We calculated the maximum atomic spin moment and volume per atom of 15 crystals that contain gold. The method was PBE+U. The calculations ran in VASP.

| crystal | structure | max. spin moment of an atom (μB) | volume per atom (Å³) |
|---|---|---|---|
| Eu5Au2Bi | I4/mcm | 6.8 | 33.6 |
| SrEu2Au2 | R-3 | 6.8 | 32.8 |
| GdAu3Pb6 | Cmcm | 7.1 | 28.7 |
| Sr2EuAu8Sn3 | Pnnm | 6.7 | 23.9 |
| EuAu3Ge | P4/nmm | 6.7 | 22.6 |
| EuAuSiGe2 | Cmmm | 6.7 | 22.0 |
| GdAuAs2 | Cmce | 6.9 | 21.1 |
| Eu4Au9Pd13 | P-6m2 | 6.7 | 20.6 |
| VAu3O4 | C2/c | 0.0 | 18.9 |
| K4MnAuO5 | Cmcm | 3.8 | 17.2 |
| MnAu4WO6 | P-1 | 3.2 | 16.9 |
| VAuF6 | P4_2/mcm | 0.0 | 14.2 |
| CrAgAuO3 | C2/c | 2.9 | 13.3 |
| Ni3AuO4 | P4_2mc | 1.7 | 11.5 |
| NaV6Au2O12 | P-3 | 1.7 | 11.3 |

As a rule, a larger volume per atom goes with a larger maximum atomic spin moment in this table. An exception is VAu3O4. Its volume per atom of 18.9 Å³ is larger than the 13.3 Å³ of CrAgAuO3. Its maximum atomic spin moment of 0.0 μB is smaller than the 2.9 μB of CrAgAuO3. 3 crystals in the table contain vanadium. Their mean maximum atomic spin moment is 0.6 μB. The mean for the others is 5.5 μB.